The table below lists the density and formation energy of 8 crystals that contain strontium, all calculated with RPBE in SIESTA 5.4.2.

| crystal | density (g/cm³) | formation energy (eV/atom) |
|---|---|---|
| BaSrHfTiO6 (F-43m) | 6.5 | -3.19 |
| Sr3ZrHf2O9 (Cmmm) | 6.5 | -3.28 |
| SrTi2PbO6 (P4/mmm) | 6.4 | -2.67 |
| Sr2HfTiO6 (P4/mmm) | 6.1 | -3.26 |
| SrLa2In (Heusler) | 5.4 | -0.15 |
| Sr2ZrTiO6 (Pmm2) | 4.9 | -3.12 |
| Sr2LaIn (Heusler) | 4.4 | -0.05 |
| SrAl2Si2 (P-3m1) | 2.8 | -0.33 |

Crystals with a higher formation energy mostly have a lower density, though not in every case. Compare BaSrHfTiO6 and Sr2HfTiO6: BaSrHfTiO6 has a formation energy of -3.19 eV/atom and Sr2HfTiO6 one of -3.26 eV/atom, so BaSrHfTiO6 has the higher formation energy. Its density is higher, though: 6.5 g/cm³ for BaSrHfTiO6, 6.1 g/cm³ for Sr2HfTiO6. Mean density: 6.1 g/cm³ for the 5 crystals that contain oxygen, 4.2 g/cm³ for all others.

Calculations like these don't tell us whether all of these crystals can actually be made. Some of them exist only on paper.